The data set covers 12 crystals of space group P4/mmm. Their formation energy and mean nearest-neighbour distance are computed values, from PBE calculations run in VASP 6.6.1.

| crystal | formation energy (eV/atom) | mean nearest-neighbour distance (Å) |
|---|---|---|
| Ba2YTi3O8 | -3.027 | 2.14 |
| HfNb2Pb3O9 | -2.191 | 2.21 |
| LiZr2PO6 | -1.925 | 2.20 |
| ZrHfNbCN2 | -1.296 | 2.24 |
| NaSc2AgTe4 | -0.822 | 2.97 |
| Sr2NbBiSe6 | -0.798 | 2.80 |
| Co2PdRuSi8 | -0.367 | 2.35 |
| GaPt6Sb | -0.312 | 2.80 |
| Rb2Ge2H5Br | -0.041 | 2.35 |
| Li2PbSbN | 0.017 | 2.41 |
| FeCo6Ni7 | 0.116 | 2.45 |
| MnCd3 | 0.159 | 3.00 |

At 3.00 Å, the mean nearest-neighbour distance of MnCd3 is the largest in the table, whereas that of Ba2YTi3O8, at 2.14 Å, is the smallest. Sorting the table by mean nearest-neighbour distance shows that the formation energy is mostly higher where the mean nearest-neighbour distance is larger, though not in every case.

One counter-example is NaSc2AgTe4, whose mean nearest-neighbour distance of 2.97 Å is larger than the 2.35 Å of Rb2Ge2H5Br. Even so, its formation energy is lower, at -0.822 eV/atom compared with -0.041 eV/atom. A further case is Sr2NbBiSe6, whose mean nearest-neighbour distance (2.80 Å) is larger than that of Li2PbSbN (2.41 Å) but whose formation energy (-0.798 eV/atom) is lower than that of Li2PbSbN (0.017 eV/atom).